### Calculated electron affinity and band gap for films with (100) faces

Let us work through a set of 10 films with (100) faces. Their electron affinity and band gap were calculated with VASP at the rSCAN level and are listed below. A relaxation with PBE provided the crystal structures for these calculations.

| crystal | crystal structure | film | electron affinity (eV) | band gap (eV) |
|---|---|---|---|---|
| SiGeO4(100) | Cmmm | 9.2 Å | 5.3 | 2.93 |
| Si2SnC3(100) | Imm2 | 9.7 Å | 4.8 | 0.50 |
| MgHg2Te2Se(100) | I-4m2 | 4.6 Å | 4.2 | 1.46 |
| Al3Ga2As5(100) | I-4m2 | 8.1 Å | 4.1 | 1.42 |
| HfTiO4(100) | I-4m2 | 7.8 Å | 3.9 | 3.31 |
| ZrTiO4(100) | – | 8 Å, O at the surface | 3.9 | 3.28 |
| YInN2(100) | P4/nmm | 8.6 Å | 3.8 | 0.15 |
| Al3SbAs2(100) | I-4m2 | 4.2 Å | 3.7 | 1.68 |
| Al2InAs2P(100) | Imm2 | 4.1 Å | 3.7 | 2.17 |
| Na5SrCaP3(100) | I-4m2 | 9.9 Å | 2.2 | 0.23 |

Comparing electron affinity with band gap, we find no clear relation between the two in this table. Reading down the electron affinity column, SiGeO4(100) has the largest value at 5.3 eV, and Na5SrCaP3(100) has the smallest at 2.2 eV.